# Films with (110) faces: electron affinity, mean nearest-neighbour distance and minimum direct gap

The table lists the electron affinity, mean nearest-neighbour distance and minimum direct gap of 9 films with (110) faces, calculated with r2SCAN in GPAW.

| crystal | crystal structure | film | electron affinity (eV) | mean nearest-neighbour distance (Å) | minimum direct gap (eV) |
|---|---|---|---|---|---|
| SrC2(110) | I4/mmm | 11.6 Å | 2.8 | 1.7620 | 2.4 |
| BAs(110) | zinc blende | 11.8 Å | 4.9 | 2.0446 | 1.5 |
| GaAs(110) | zinc blende | 16.0 Å | 4.0 | 2.4464 | 1.3 |
| MgSnAs2(110) | I-42d | 4.3 Å | 4.1 | 2.5245 | 1.6 |
| LiI(110) | rock salt | 8.5 Å | 1.8 | 2.7807 | 4.4 |
| CaSe(110) | rock salt | 8.3 Å | 2.2 | 2.8575 | 2.6 |
| NaI(110) | rock salt | 9.1 Å | 2.0 | 3.1122 | 4.0 |
| SrTe(110) | rock salt | 11.9 Å | 2.4 | 3.2848 | 1.8 |
| RbBr(110) | rock salt | 14.9 Å | 1.3 | 3.4021 | 4.4 |

In most cases the mean nearest-neighbour distance is smaller where the electron affinity is larger. SrTe(110) deviates from this trend: its electron affinity (2.4 eV) exceeds that of LiI(110) (1.8 eV), yet its mean nearest-neighbour distance (3.2848 Å) is larger than that of LiI(110) (2.7807 Å).